**Table of density of states near the Fermi level, degree of spin polarisation near the Fermi level and net spin moment per atom for crystals that contain gallium**

The density of states near the Fermi level, degree of spin polarisation near the Fermi level and net spin moment per atom shown here for 15 crystals that contain gallium are calculated values. SIESTA 5.4.2 was used, with LDA as the method. Prior to these calculations, the structures were relaxed with PBEsol.

```
crystal,structure,DOS within 0.2 eV of the Fermi level (states/eV per atom),degree of spin polarisation (%),net moment per atom (μB)
ZrGaCo2,Heusler,0.99,5,0.06
TiMnGa2,Pmmm,0.73,14,0.56
VGaGeC,P3m1,0.63,19,0.19
GaFeCo2,Heusler,0.38,20,1.21
MnGaSe2Br,P2/m,0.27,20,0.94
GaCo4Ge3,R3,0.89,21,0.07
Cs4VGaAs4,I222,0.25,29,0.01
Ga2FeCo,P2_1,0.96,30,0.53
AlGaCo2Cu2Ru2,P4mm,1.24,36,0.37
GaFe3,Fm-3m,0.84,41,1.48
MnGaFeAs,P2_1,0.75,48,0.74
GaCoO3,cubic perovskite,0.71,62,0.27
Ga2Fe6C,P4/mmm,0.80,62,1.12
CrGaCo2,Heusler,1.09,94,0.75
Li2VGaO4,C2/m,0.35,100,0.25
```

Among the listed crystals, the degree of spin polarisation near the Fermi level is highest for Li2VGaO4, at 100 %, and lowest for ZrGaCo2, at 5 %. The net spin moment per atom cannot be told from the degree of spin polarisation near the Fermi level here, since no clear relation between the two is found.